### Crystals that contain silver, Fermi velocity and density of states near the Fermi level

I calculated the Fermi velocity and density of states near the Fermi level of 14 crystals that contain silver with HSE06 in the unnamed code, and the table below lists the results. The structures are not relaxed at this level. I took them from an r2SCAN relaxation done beforehand. The mean atomic mass is fixed by the formula, so it is not part of the calculated results.

| crystal | structure | mean Fermi velocity (×10⁵ m/s) | mean atomic mass (u) | DOS within 0.2 eV of the Fermi level (states/eV per atom) |
|---|---|---|---|---|
| AgPtBi2 | P-3m1 | 8.97 | 180.2 | 0.30 |
| AgAu3 | Pmm2 | 13.55 | 174.7 | 0.21 |
| AgAu3 | Cmmm | 13.47 | 174.7 | 0.26 |
| AgAu2Sn | P4/mmm | 11.19 | 155.1 | 0.24 |
| InAgAu2 | I-4m2 | 12.49 | 154.2 | 0.25 |
| Ag3Sn | I4/mmm | 10.18 | 110.6 | 0.24 |
| GaAgTe2 | P3m1 | 4.57 | 108.2 | 0.26 |
| Cu2AgAu | I4/mmm | 13.63 | 108.0 | 0.24 |
| CuAgPdSn | Pmmm | 10.78 | 99.1 | 0.28 |
| CoCuAgSn | Pmmm | 6.02 | 87.3 | 0.35 |
| NiCuAgSn | Pmmm | 9.54 | 87.2 | 0.29 |
| MgAgSn | half-Heusler | 11.44 | 83.6 | 0.31 |
| Zn2CuAg | P4/mmm | 13.92 | 75.5 | 0.20 |
| Cu3Ag | Cmmm | 13.30 | 74.6 | 0.24 |

Where the density of states near the Fermi level is higher, the Fermi velocity is usually lower. The rule is not strict. MgAgSn and GaAgTe2 do not fit the trend: density of states near the Fermi level 0.31 states/eV per atom against 0.26 states/eV per atom, yet Fermi velocity 11.44 ×10⁵ m/s against 4.57 ×10⁵ m/s, so the Fermi velocity of MgAgSn is higher.

Some of these crystals exist only on paper, and nothing in these calculations tells me whether they can be made.